**The volume per atom and density of crystals of space group I4/mmm that contain silicon, as calculated**

Listed below are 10 crystals of space group I4/mmm that contain silicon with their volume per atom and density. All values were calculated with MACE-MPA-0 in MACE.

| crystal | volume per atom (Å³) | density (g/cm³) |
|---|---|---|
| VSi2 | 12.675 | 4.7 |
| Co3Ni2Si10 | 13.102 | 4.9 |
| TaNiSi2 | 13.477 | 9.1 |
| YCo2Si2 | 14.753 | 5.9 |
| YNi2Si2 | 15.217 | 5.7 |
| YRh2Si2 | 16.578 | 7.0 |
| YIr2Si2 | 16.604 | 10.6 |
| YPd2Si2 | 17.194 | 6.9 |
| LaRu2Si2 | 17.974 | 7.3 |
| CaGa2Si2 | 20.180 | 3.9 |

No clear relation between the volume per atom and the density can be seen in this table. Density is obtained as the mean atomic mass divided by the volume per atom. With the mass in u and the volume in Å³, the result is multiplied by 1.6605 to give g/cm³.